**Crystals of space group Pnma: volume per atom, band gap and density**

For this part of the report, 14 crystals of space group Pnma were calculated with vdW-DF-C09 in SIESTA 5.4.2, and their volume per atom, band gap and density are given in the table. The mean atomic mass in the table was not a result of the calculations but followed directly from the formula of each crystal.

```
crystal  volume per atom (Å³)  band gap (eV)  mean atomic mass (u)  density (g/cm³)
CaH2                   11.490          3.011                    14             2.03
SrH2                   14.436          3.051                    30             3.44
MoO3                   12.312          1.509                    36             4.85
SrZrO3                 13.801          3.671                    45             5.46
BaH2                   17.858          2.709                    46             4.32
NiGe                   13.396          0.000                    66             8.14
SrCaGe                 29.684          0.435                    67             3.74
PbF2                   15.599          4.082                    82             8.70
SrCaSn                 33.734          0.246                    82             4.04
BiSCl                  24.876          1.606                    92             6.15
PbCl2                  25.311          3.670                    93             6.08
SnBr2                  29.373          2.238                    93             5.25
BiSeCl                 26.911          1.502                   108             6.65
PbBr2                  29.518          3.024                   122             6.88
```

When the crystals were compared, those with a higher mean atomic mass mostly also had a larger volume per atom. An exception to this was PbCl2: its mean atomic mass (93 u) was higher than that of SrCaGe (67 u), but its volume per atom (25.311 Å³) was smaller than that of SrCaGe (29.684 Å³). For NiGe and SrCaGe, the mean atomic mass was nearly equal, 66 u against 67 u, yet the volume per atom differed clearly, 13.396 Å³ against 29.684 Å³. SrCaSn came out with the largest volume per atom, 33.734 Å³, and CaH2 with the smallest volume per atom, 11.490 Å³. The series PbF2 15.599 Å³, PbCl2 25.311 Å³, PbBr2 29.518 Å³ replaced one element by the member below it in the same group, and each replacement raised the volume per atom.